Calculations with LAK in VASP 6.6.1 supply the band gap, effective electron mass and effective hole mass of 11 crystals of two elements, and the table collects the results. The structures used here were not relaxed with the same method but had been relaxed beforehand with PBEsol. The mean atomic mass requires no calculation of the crystal at all, since it follows from the formula.

```
crystal,band gap (eV),mean atomic mass (u),electron mass (mₑ),hole mass (mₑ)
Si3N4 (P6_3/m),5.412,20.04,0.5,1.037
HfO2 (Pca2_1),5.105,70.16,2.1,1.971
Si3Ge2 (C2/m),0.955,45.90,0.3,0.190
Si9Ge (Cm),1.130,32.54,0.3,0.227
TiO2 (Pbca),2.944,26.62,1.6,1.497
BaCl2 (P-62m),5.152,69.41,0.6,1.204
Si7Ge (R3m),1.105,33.65,0.3,0.222
Si5Sn (I-4m2),0.770,43.19,0.3,0.207
AlN (wurtzite),5.341,20.49,0.3,0.706
Li2Se (antifluorite),3.813,30.95,0.4,0.666
SiGe3 (P-4m2),0.927,61.49,0.1,0.136
```

HfO2 stands out with an effective electron mass of 2.1 mₑ, the largest in the table, while the effective electron mass of SiGe3, at 0.1 mₑ, is the smallest. A general trend links the two properties, in that a larger effective hole mass usually comes with a larger effective electron mass. Compare AlN with Li2Se: AlN has the larger effective hole mass, 0.706 mₑ against 0.666 mₑ, while its effective electron mass of 0.3 mₑ is smaller than the 0.4 mₑ of Li2Se. Among the crystals in the table, 6 contain silicon. Their mean effective electron mass is 0.3 mₑ, whereas the mean for the others is 1.0 mₑ.